## A table of density and maximum zone-centre phonon frequency without LO shift for crystals that contain yttrium

The table below lists the density and maximum zone-centre phonon frequency without LO shift of 13 crystals that contain yttrium, and every value in it was calculated with PET-MAD-S 1.6 in UPET.

| crystal | density (g/cm³) | max. phonon at Γ, no LO shift (cm⁻¹) |
|---|---|---|
| YCdPd (half-Heusler) | 7.0 | 144.6 |
| YSc5N6 (P2/m) | 4.6 | 659.2 |
| Y2Al3BN6 (Cm) | 4.0 | 1239.4 |
| YCuTe2 (I-42d) | 5.1 | 178.4 |
| YSc3AlN5 (R3m) | 4.7 | 698.2 |
| Y6ScInN8 (P2/m) | 6.0 | 579.0 |
| Y2Br3Cl3 (Pm) | 3.8 | 254.4 |
| YCu (CsCl type) | 6.1 | 142.1 |
| Ca2Y2Bi2C (P-6m2) | 5.4 | 428.0 |
| Y2HfNb (Pmm2) | 7.4 | 163.8 |
| YNbC2 (R-3m) | 6.4 | 630.3 |
| YSc3BN5 (R3m) | 4.7 | 664.0 |
| YBi (rock salt) | 7.8 | 132.8 |

Of all the crystals listed, YBi has the highest density (7.8 g/cm³) and Y2Br3Cl3 the lowest (3.8 g/cm³). In most cases, the crystal with the higher maximum zone-centre phonon frequency without LO shift of a pair is also the one whose density is lower, so one property tends to fall as the other rises. Not every pair follows the trend, however. YNbC2 has a higher maximum zone-centre phonon frequency without LO shift than YCuTe2, with 630.3 cm⁻¹ compared with 178.4 cm⁻¹, but its density of 6.4 g/cm³ is higher than the 5.1 g/cm³ of YCuTe2. It can also help to split the table into groups. The 5 crystals that contain nitrogen have a mean density of 4.8 g/cm³, while the rest have a mean of 6.1 g/cm³.